The table below holds the minimum direct gap and effective hole mass of 8 crystals of space group I-4m2, obtained from LDA calculations performed in FLEUR. These calculations start from structures relaxed with PBEsol. Unlike the other columns, the mean atomic mass comes directly from the formula, not from the calculations.

```
crystal     minimum direct gap (eV)  hole mass (mₑ)  mean atomic mass (u)
LuTaO4                         2.89            2.54                 69.99
ScTaO4                         2.94            1.76                 48.32
Al2GaN3                        3.23            0.61                 27.62
Al2InN3                        1.77            0.52                 35.13
GaB2PN2                        0.88            0.33                 25.06
Ga2InN3                        0.70            0.22                 49.38
AlIn2AsP2                      0.73            0.14                 65.58
Al2GaSbAs2                     0.77            0.14                 65.88
```

Al2GaN3 has the largest minimum direct gap in the table at 3.23 eV, while Ga2InN3 has the smallest at 0.70 eV. In most cases, the effective hole mass is larger where the minimum direct gap is larger.

The trend does not hold for Al2GaN3 and LuTaO4. Although the minimum direct gap of Al2GaN3 is larger (3.23 eV versus 2.89 eV), its effective hole mass, 0.61 mₑ, is smaller than that of LuTaO4, 2.54 mₑ. For the 3 crystals that contain indium, the minimum direct gap averages 1.07 eV, compared with 2.14 eV for the rest.